VASP was used to calculate the formation energy, net spin moment per atom and volume per atom of 15 crystals that contain germanium with PBE+U, and the results were entered in the table.

<table>
<tr><th>crystal</th><th>structure</th><th>formation energy (eV/atom)</th><th>net moment per atom (μB)</th><th>volume per atom (Å³)</th></tr>
<tr><td>Ba3Fe2Ge4O14</td><td>C2</td><td>-2.43</td><td>0.00</td><td>14.8</td></tr>
<tr><td>SrVGe3O9</td><td>P-6c2</td><td>-2.39</td><td>0.00</td><td>14.4</td></tr>
<tr><td>Eu2Hg2RhGe5</td><td>Ibam</td><td>-0.35</td><td>1.42</td><td>22.8</td></tr>
<tr><td>KGdGeS4</td><td>P2_1</td><td>-1.53</td><td>1.00</td><td>26.7</td></tr>
<tr><td>Sr2Ni2GeO7</td><td>P2_1</td><td>-2.06</td><td>0.00</td><td>14.9</td></tr>
<tr><td>MnFeGeO4</td><td>Imma</td><td>-1.95</td><td>0.00</td><td>11.6</td></tr>
<tr><td>Rb3NiGe2O7</td><td>C2/c</td><td>-1.88</td><td>0.23</td><td>19.0</td></tr>
<tr><td>Ca2CrGeO5</td><td>Cm</td><td>-2.64</td><td>0.15</td><td>14.0</td></tr>
<tr><td>Eu2ZnGe2O7</td><td>P-42_1m</td><td>-2.56</td><td>1.17</td><td>15.4</td></tr>
<tr><td>EuNi2Ge3</td><td>I4/mmm</td><td>-0.42</td><td>1.20</td><td>17.7</td></tr>
<tr><td>SrFe2Ge2O8</td><td>P-3</td><td>-2.18</td><td>0.00</td><td>16.1</td></tr>
<tr><td>Cs2CrGe3O9</td><td>P-1</td><td>-2.11</td><td>0.13</td><td>15.8</td></tr>
<tr><td>K2NiGeO4</td><td>Pc</td><td>-1.86</td><td>0.25</td><td>15.9</td></tr>
<tr><td>Ba2MnGe2O8</td><td>P4bm</td><td>-2.45</td><td>0.23</td><td>16.1</td></tr>
<tr><td>Eu2RhIrGe2</td><td>Pmc2_1</td><td>-0.61</td><td>2.37</td><td>20.6</td></tr>
</table>

Crystals with a larger net spin moment per atom tended to have a larger volume per atom as well. Compared with SrFe2Ge2O8, Ca2CrGeO5 had a larger net spin moment per atom, 0.15 μB against 0.00 μB, but a smaller volume per atom, 14.0 Å³ against 16.1 Å³, contrary to the tendency. Divided into the 4 crystals that contain europium and the remaining ones, the table gave mean values of net spin moment per atom of 1.54 μB and 0.18 μB.